# Density and shear modulus for a set of crystals that contain tin

This table gives the density and shear modulus for 17 crystals that contain tin. The values come from calculations with PET-OMat-S, done in UPET 0.3.1. The column with the mean atomic mass is not a computed result. It is derived from the formula.

| crystal | density (g/cm³) | mean atomic mass (u) | shear modulus (GPa) |
|---|---|---|---|
| LuW6Sn6 (P6/mmm) | 12.78 | 153 | 67.54 |
| CuAuPd4Sn2 (Pmmm) | 11.53 | 115 | 36.08 |
| CuRh2Sn (Heusler) | 10.75 | 97 | 65.17 |
| CoAuSn2 (P-3m1) | 10.31 | 123 | 37.26 |
| CoAg2Sn (P4/nmm) | 9.63 | 98 | 24.49 |
| Ni2CuSn (Amm2) | 9.33 | 75 | 51.56 |
| CoCuAg4Sn2 (Pm) | 9.33 | 99 | 19.12 |
| CoNiSn2 (P4/mmm) | 9.24 | 89 | 8.04 |
| CoCuSn2 (Pmn2_1) | 8.69 | 90 | 31.15 |
| CdSnAs2 (R-3m) | 6.74 | 95 | 20.29 |
| Sn4Te3S (Pm-3m) | 5.95 | 111 | 20.47 |
| YTiSn (P4/nmm) | 5.84 | 85 | 34.42 |
| Si5Ge4Sn3 (P31m) | 4.31 | 66 | 38.59 |
| MgCdCu4Sn2S8 (P-42m) | 4.30 | 55 | 24.15 |
| Si8Sn3C (C222) | 3.84 | 49 | 42.42 |
| Si10GeSnC8 (P1) | 3.67 | 28 | 108.67 |
| Si8GeSn2C (Cm) | 3.40 | 46 | 39.36 |

In this table, the shear modulus and the mean atomic mass show no clear relation.